In GPAW, we ran PW91 calculations on 11 crystals of two elements. The table holds the resulting minimum direct gap, density and mean nearest-neighbour distance. You do not need a calculation for the mean atomic mass: it is determined by the formula alone.

| crystal | minimum direct gap (eV) | density (g/cm³) | mean nearest-neighbour distance (Å) | mean atomic mass (u) |
|---|---|---|---|---|
| OsAs2 (Pnnm) | 0.9 | 10.8 | 2.47 | 113.36 |
| CsCl (CsCl type) | 5.1 | 3.8 | 3.62 | 84.18 |
| Ag2S (Pn-3m) | 1.5 | 5.1 | 2.35 | 82.60 |
| SiGe3 (P3m1) | 0.2 | 4.5 | 2.45 | 61.49 |
| Si2Ge (Imm2) | 1.1 | 3.3 | 2.39 | 42.93 |
| GaN (NiAs type) | 1.3 | 6.9 | 2.16 | 41.87 |
| Si3Ge (R3m) | 1.0 | 3.1 | 2.38 | 39.22 |
| MgF2 (rutile) | 7.0 | 3.1 | 2.00 | 20.77 |
| Si3N4 (I-43d) | 4.2 | 3.4 | 1.76 | 20.04 |
| Si3N4 (P6_3/m) | 4.4 | 3.1 | 1.75 | 20.04 |
| SiO2 (I-42d) | 5.8 | 2.1 | 1.63 | 20.03 |

- The highest density in the table belongs to OsAs2 and the lowest density to SiO2.
- If you compare the mean atomic mass and the density column, you will see that a higher mean atomic mass mostly goes with a higher density.
- Not every pair fits. Take CsCl (mean atomic mass 84.18 u, density 3.8 g/cm³) and GaN (mean atomic mass 41.87 u, density 6.9 g/cm³): CsCl has the higher mean atomic mass, yet its density is lower.
- CsCl is less dense than GaN although its atoms are heavier. The reason is that they take up more room, 36.6 Å³ per atom against 10.1 Å³, and density is the mean atomic mass divided by the volume per atom.
- A further exception appears when Si3Ge is compared with Si3N4 (I-43d). The mean atomic mass of Si3Ge is higher, at 39.22 u versus 20.04 u, while the density of Si3Ge is lower, at 3.1 g/cm³ versus 3.4 g/cm³.
- Why is Si3Ge less dense than Si3N4 (I-43d) when its atoms are heavier? They take up more room: 21.2 Å³ per atom for Si3Ge and 9.8 Å³ for Si3N4 (I-43d). With density equal to mean atomic mass over volume per atom, this accounts for the difference.

PW91 usually gives volumes slightly larger than measured, and so densities slightly too low.